## Calculated mean nearest-neighbour distance and formation energy of crystals that contain aluminium

In this table you will find 7 crystals that contain aluminium. I computed their mean nearest-neighbour distance and formation energy with SCAN, running VASP 6.6.1.

\begin{tabular}{lrrr}
\hline
crystal & structure & mean nearest-neighbour distance (Å) & formation energy (eV/atom) \\
\hline
ScAl2BiO6 & R3 & 1.951 & -2.924 \\
AlN & rock salt & 2.014 & -1.550 \\
AlPS4 & I-4 & 2.081 & -0.724 \\
ScAlN2 & R-3m & 2.113 & -1.788 \\
SrAlGeH & P3m1 & 2.117 & -0.602 \\
SrAlSnH & P3m1 & 2.186 & -0.536 \\
GaAlP2 & P3m1 & 2.361 & -0.595 \\
\hline
\end{tabular}

If we sort the table by mean nearest-neighbour distance, ScAl2BiO6 comes at one end with 1.951 Å and GaAlP2 at the other with 2.361 Å. On the whole, crystals with a higher formation energy also have a larger mean nearest-neighbour distance, though the rule is not strict. I would point to AlN and ScAlN2 as a case that goes against this. Although AlN has the higher formation energy (-1.550 eV/atom, compared with -1.788 eV/atom), its mean nearest-neighbour distance (2.014 Å) is smaller than that of ScAlN2 (2.113 Å).